Electron affinity, ionisation energy and minimum direct gap of films that contain titanium

This table contains 15 films that contain titanium. Their electron affinity, ionisation energy and minimum direct gap were computed with HSE06 in VASP 6.6.1. Prior to these calculations, the structures were relaxed with PBE.

| crystal | crystal structure | film | electron affinity (eV) | ionisation energy (eV) | minimum direct gap (eV) |
|---|---|---|---|---|---|
| TiSiO4(100) | Cmmm | 9.4 Å | 6.49 | 8.580 | 2.094 |
| TiSnO4(100) | Cmmm | 10.0 Å | 6.13 | 8.625 | 2.493 |
| TiS2(001) | Fd-3m | 9.8 Å | 5.50 | 6.440 | 0.944 |
| Zr3Ti3S4O8(001) | – | 8 Å, S at the surface | 4.96 | 7.461 | 2.497 |
| TiSnS4(110) | Imma | 5.1 Å | 4.87 | 6.662 | 1.794 |
| Zr3Ti3Se4O8(001) | – | 8 Å, Se at the surface | 4.80 | 6.730 | 1.928 |
| TiO2(101) | rutile | 5.0 Å | 4.00 | 8.012 | 4.013 |
| Zr2Ti2SO7(100) | – | 8 Å, S at the surface | 3.99 | 8.180 | 4.194 |
| TiSiC2(11-20) | P3m1 | 4.8 Å | 3.95 | 4.438 | 0.819 |
| TiGe2O6(001) | C2 | 17.6 Å | 3.66 | 9.358 | 5.694 |
| RbNaTiF6(110) | F-43m | 12.0 Å | 3.52 | 9.978 | 6.455 |
| HfTiO4(001) | P2/c | 7.7 Å | 3.30 | 7.095 | 3.791 |
| ZrTiO4(010) | P2_12_12 | 10.3 Å | 3.30 | 7.735 | 4.437 |
| TiC(110) | zinc blende | 11.7 Å | 3.09 | 3.906 | 0.932 |
| Ba2TiO4(001) | I4/mmm | 13.5 Å | 0.98 | 4.146 | 3.266 |

A general tendency is observed for the minimum direct gap and the ionisation energy to rise together. One departure is seen for HfTiO4(001), whose minimum direct gap of 3.791 eV is larger than the 2.094 eV of TiSiO4(100), while its ionisation energy of 7.095 eV is lower than the 8.580 eV of TiSiO4(100). Nearly equal minimum direct gap (0.944 eV for TiS2(001), 0.932 eV for TiC(110)) does not imply similar ionisation energy here, as the values of 6.440 eV and 3.906 eV show.